For 12 crystals that contain hydrogen, the Debye temperature and mean nearest-neighbour distance were calculated with PET-OMAD-S using UPET, and the results are collected below. The mean atomic mass was obtained from the formula of each crystal, not calculated.

```
crystal  structure  elastic Debye temperature (K)  mean nearest-neighbour distance (Å)  mean atomic mass (u)
Cs2HF       P4/mmm                          160.1                                 3.01                 71.46
Ti3NbH8      Pm-3m                          241.9                                 1.90                 20.38
Pb2HN         R-3m                          264.4                                 2.55                107.35
Na4H3I       Pm-3m                          278.1                                 2.82                 27.74
RbLiH2      P4/mmm                          298.7                                 2.66                 23.61
KH       rock salt                          312.9                                 2.80                 20.05
TiH2        I4/mmm                          383.7                                 1.89                 16.63
Mg2AsH      P4/mmm                          430.8                                 2.27                 31.13
NaH      rock salt                          485.8                                 2.40                 12.00
CaH2      fluorite                          598.5                                 2.32                 14.03
Mg2FeH6      Fm-3m                          795.1                                 1.70                 12.28
Li2HF         C2/m                          886.1                                 1.99                  8.47
```

Li2HF has the highest Debye temperature (886.1 K) and Cs2HF the lowest Debye temperature (160.1 K). A higher Debye temperature mostly goes with a lower mean atomic mass, though not in every case. Compared with Ti3NbH8, Mg2AsH has a higher Debye temperature (430.8 K versus 241.9 K) and yet a higher mean atomic mass (31.13 u versus 20.38 u).